Calculated values of the effective hole mass and band gap are given below for 7 crystals that contain gallium. They were obtained with PBE, using Quantum ESPRESSO. All calculations were performed on structures that had been relaxed with PBEsol beforehand.

| crystal | structure | hole mass (mₑ) | band gap (eV) |
|---|---|---|---|
| AlGa3O6 | R3 | 1.472 | 3.4 |
| YGa2InO6 | P-3m1 | 1.978 | 2.0 |
| GaAlP2 | P-4m2 | 0.280 | 1.6 |
| Sc2AlGaInN5 | C2/m | 0.685 | 1.0 |
| YScGaN3 | P3m1 | 0.657 | 0.8 |
| Al2GaInSb4 | Pmm2 | 0.092 | 0.5 |
| AlGaSbAs | R3m | 0.116 | 0.4 |

- The largest band gap in the table is found for AlGa3O6 (3.4 eV), and the smallest band gap for AlGaSbAs (0.4 eV).
- The effective hole mass and the band gap are broadly related in the same sense, a larger effective hole mass usually going with a larger band gap.
- The tendency does not hold for YGa2InO6 and AlGa3O6. Here YGa2InO6 has the larger effective hole mass (1.978 mₑ, against 1.472 mₑ for AlGa3O6), but its band gap, 2.0 eV, is smaller than the 3.4 eV found for AlGa3O6.

The band gaps obtained with PBE usually fall below the measured values.